For 18 point defects in crystals that contain antimony, the change in volume per atom and distance to the site's neighbours were calculated with PET-OMAD-S, using UPET, and are given below.

\begin{tabular}{lrrrr}
\hline
crystal & crystal structure & defect & change in volume (\%) & mean distance to neighbours (Å) \\
\hline
In4SbAs2N & Pmm2 & 12.5\% C & -3.5 & 2.193 \\
Ga3Sb2As & P3m1 & 25\% Ge & -3.5 & 2.494 \\
In2AuSb3 & Imm2 & Si-doped, cell of 30 atoms & -1.5 & 2.598 \\
Al2Ga2Sb2AsP & Pm & 25\% Si & -0.9 & 2.522 \\
Zr2CuSb3 & P-4m2 & 8.33\% Si & -0.8 & 2.735 \\
In2SbP & R3m & 7.14\% Cd & -0.6 & 2.677 \\
Cu3SbS4 & I-42m & Sn-doped, cell of 32 atoms & -0.3 & 2.441 \\
Al3Ga3SbAs5 & P3m1 & 11.1\% Si & -0.2 & 2.412 \\
Sr2SbF & P4/mmm & 25\% O & 0.0 & 2.383 \\
Mg3Sb2As2P2 & Cmm2 & 12.5\% Si & 0.0 & 2.784 \\
Ga2SbAs & P-4m2 & 12.5\% Sn & 0.1 & 2.575 \\
In6SbAsP4 & C222 & Sn-doped, cell of 24 atoms & 0.3 & 2.633 \\
AlInSbP & R3m & Te-doped, cell of 28 atoms & 0.4 & 2.779 \\
Ag2Au2PdSb & P-4m2 & 12.5\% Cd & 0.5 & 2.828 \\
In3Sb2As & P-3m1 & Se-doped, cell of 24 atoms & 0.6 & 2.903 \\
CsRbSb2O6 & Fm-3m & 25\% Sn & 0.7 & 2.102 \\
GaSb & zinc blende & Pb-doped, cell of 32 atoms & 2.1 & 2.883 \\
Ta3SbO10 & Pmm2 & 10\% F & 4.6 & 1.958 \\
\hline
\end{tabular}

In this set of crystals, the distance to the site's neighbours gave no clear indication of the change in volume per atom.